# Computed mean nearest-neighbour distance, shear modulus and bulk modulus for crystals of three elements

The table that follows reports the mean nearest-neighbour distance, shear modulus and bulk modulus of 10 crystals of three elements, each calculated with rev-vdW-DF2 in CP2K 2026.2.

```
crystal                    mean nearest-neighbour distance (Å)  shear modulus (GPa)  bulk modulus (GPa)
Ge4Se3S (R3m)                                            2.610                 25.6                  40
TiSnSe4 (C2/m)                                           2.625                 15.9                  35
HfTiN2 (P4/mmm)                                          2.193                176.7                 274
TiSiC2 (P-6m2)                                           1.914                 56.9                 162
MoSeS (P3m1)                                             2.484                 31.4                  49
Ga2Te2Se (R-3m)                                          2.773                 12.0                  41
SrTaO3 (cubic perovskite)                                2.182                 88.5                 192
Cd2TeSe (P4/mmm)                                         2.964                 24.6                  55
Sc2AlN3 (P-3m1)                                          2.166                152.0                 215
LiGaS2 (I-42d)                                           2.337                 21.5                  45
```

Among these crystals, Cd2TeSe has the largest mean nearest-neighbour distance at 2.964 Å, while TiSiC2 has the smallest at 1.914 Å. In general, the shear modulus is lower where the mean nearest-neighbour distance is larger, although the trend is not strict. An exception is HfTiN2: its mean nearest-neighbour distance is larger than that of TiSiC2 (2.193 Å against 1.914 Å), yet its shear modulus is higher (176.7 GPa against 56.9 GPa). HfTiN2 and SrTaO3 have nearly the same mean nearest-neighbour distance (2.193 Å and 2.182 Å), but their shear modulus differs clearly, at 176.7 GPa and 88.5 GPa.